Each of the 12 films that contain hafnium below is given with its electron affinity and band gap. These were calculated with HSE06@PBE in GPAW. The structures were not relaxed with the method used here. They were relaxed with PBEsol first.

```
crystal,crystal structure,film,electron affinity (eV),band gap (eV)
Li2HfF6(10-10),P-31m,17.2 Å,0.86,9.745
CaHfO2F2(11-20),R3m,7.4 Å,1.13,5.766
Cs2HfS3(010),P2_1/m,7.7 Å,1.36,3.624
Sr2ZrHfO6(100),I4/m,5.7 Å,1.41,5.094
Cs2HfCl6(111),Fm-3m,17.8 Å,1.97,5.818
HfO2(100),–,"8 Å, O at the surface",2.52,5.885
HfSiC2(11-20),R3m,6.6 Å,2.58,1.624
HfC(110),zinc blende,14.1 Å,2.65,0.869
Hf2SO3(001),–,"10 Å, S at the surface",3.54,4.020
HfGeTe4(110),Cmc2_1,11.5 Å,3.90,1.132
HfWN2O2(010),Pc,15.1 Å,4.33,2.856
Hf5S2O8(100),–,"12 Å, S at the surface",4.45,2.665
```

A larger band gap goes with a smaller electron affinity in most cases here. HfO2(100) and Cs2HfS3(010) go against this. The band gap of HfO2(100) is larger, 5.885 eV against 3.624 eV. Yet its electron affinity is larger, 2.52 eV against 1.36 eV. Of these crystals, Hf5S2O8(100) has the largest electron affinity, at 4.45 eV. Li2HfF6(10-10) has the smallest electron affinity, at 0.86 eV.